Computed density of states near the Fermi level and elastic constant C44 for crystals with the cubic Laves structure that contain cobalt

We ran PBEsol in VASP 6.6.1 on 6 crystals with the cubic Laves structure that contain cobalt. What came out is the density of states near the Fermi level and elastic constant C44 you see in the table. Don't count the mean atomic mass as a result. It comes from the formula alone.

```
crystal  DOS within 0.2 eV of the Fermi level (states/eV per atom)  C44 (GPa)  mean atomic mass (u)
SrCo2                                                         1.54       18.9                    68
ScCo2                                                         1.33       66.6                    54
MnCo2                                                         1.11       93.3                    58
ZrCo2                                                         1.22      112.6                    70
HfCo2                                                         1.33      117.1                    99
Co2Mo                                                         1.70      150.4                    71
```

Put the mean atomic mass next to the elastic constant C44. Mostly, when one goes up, so does the other. Here's an exception. The mean atomic mass of SrCo2, 68 u, is higher than the 54 u of ScCo2. Even so, the elastic constant C44 of SrCo2 is lower: 18.9 GPa, where ScCo2 has 66.6 GPa. Which crystal has the highest elastic constant C44? That's Co2Mo, at 150.4 GPa. The lowest belongs to SrCo2, at 18.9 GPa.